### Table of substitution energy, distance to the site's neighbours and change in volume per atom for point defects in crystals that contain copper

The table lists the substitution energy, distance to the site's neighbours and change in volume per atom of 14 point defects in crystals that contain copper, calculated with PET-OMat-S+D3(BJ) in UPET.

| crystal | crystal structure | defect | substitution energy (eV) | mean distance to neighbours (Å) | change in volume (%) |
|---|---|---|---|---|---|
| Cu2ZnSnS4 | I-4 | Ga-doped, cell of 32 atoms | -0.7 | 2.297 | -1.6 |
| CdCu2GeS4 | Pmn2_1 | Ga-doped, cell of 32 atoms | -0.7 | 2.278 | 0.1 |
| CuAg3Cl4 | P-43m | Zn-doped, cell of 32 atoms | -0.5 | 2.297 | 0.9 |
| GaInCu2S4 | I-4 | Zn-doped, cell of 32 atoms | -0.1 | 2.353 | 1.1 |
| Ga3CuAs2Te2 | P-4m2 | S-doped, cell of 32 atoms | -0.1 | 2.502 | 0.0 |
| BaCuSi2P3 | P2_1/m | La-doped, cell of 42 atoms | 0.2 | 3.197 | -2.6 |
| CuSbS2 | Pnma | V-doped, cell of 32 atoms | 0.2 | 2.301 | 0.4 |
| NiCu2 | fluorite | Mn-doped, cell of 24 atoms | 0.4 | 2.395 | 1.6 |
| Cu2ZnSnSe4 | I-42m | I-doped, cell of 40 atoms | 0.4 | 2.779 | 1.9 |
| InCuSe2 | I-42d | Ga-doped, cell of 32 atoms | 0.6 | 2.494 | 2.4 |
| GaCuTeS | I2_12_12_1 | Cl-doped, cell of 32 atoms | 0.6 | 2.753 | 2.5 |
| CuI | wurtzite | Te-doped, cell of 36 atoms | 0.8 | 2.475 | -0.3 |
| CuInS2 | I-42d | Pb-doped, cell of 32 atoms | 1.2 | 2.780 | 4.8 |
| GaCuSe2 | I-42d | As-doped, cell of 32 atoms | 2.1 | 2.597 | 1.3 |

- Averaged over the 3 crystals that contain selenium, the substitution energy is 1.0 eV, against 0.1 eV for the rest.
- A larger distance to the site's neighbours mostly goes with a higher substitution energy, though not in every case.
- The trend does not hold for La-doped BaCuSi2P3 and Te-doped CuI, among others: La-doped BaCuSi2P3 has the larger distance to the site's neighbours of the two (3.197 Å against 2.475 Å) but a lower substitution energy (0.2 eV against 0.8 eV).